Overview of volume per atom and density for crystals that contain cobalt

This page gives calculated volume per atom and density for 10 crystals that contain cobalt. The calculations were done in UPET 0.3.1 at the PET-OMAD-S level. The mean atomic mass in the table comes straight from the formula, not from the calculations.

| crystal | structure | mean atomic mass (u) | volume per atom (Å³) | density (g/cm³) |
|---|---|---|---|---|
| Al2CoRu | P2_1 | 53.49 | 12.750 | 7.0 |
| CoNiGe2 | Pmn2_1 | 65.72 | 12.886 | 8.5 |
| CoAs2 | Pnnm | 69.59 | 15.095 | 7.7 |
| CoPt3Si4 | P2_1/m | 94.56 | 13.970 | 11.2 |
| TiCoMo | Ima2 | 67.58 | 13.690 | 8.2 |
| NaCo2AgO4 | C2/m | 39.09 | 9.861 | 6.6 |
| CaCo2O4 | spinel | 31.71 | 10.473 | 5.0 |
| Al4Co3Os | Im-3m | 59.37 | 11.900 | 8.3 |
| Al2CoRu | Heusler | 53.49 | 12.223 | 7.3 |
| NaCoO2 | R-3m | 28.48 | 9.299 | 5.1 |

On the whole, the density and the mean atomic mass go up together: a higher density tends to come with a higher mean atomic mass. The trend breaks for CoNiGe2 and CoAs2. CoNiGe2 has a density of 8.5 g/cm³ and CoAs2 one of 7.7 g/cm³, yet the mean atomic mass is 65.72 u for CoNiGe2 and 69.59 u for CoAs2, so lower for CoNiGe2. CoAs2 has the heavier atoms, yet it is still the less dense crystal. That comes down to volume: each atom in CoAs2 takes up 15.095 Å³, while in CoNiGe2 it takes up 12.886 Å³. Of all crystals in the table, CoPt3Si4 has the highest density (11.2 g/cm³) and CaCo2O4 the lowest density (5.0 g/cm³). Averaged over the 3 crystals that contain oxygen, the density is 5.6 g/cm³. For the rest it is 8.3 g/cm³.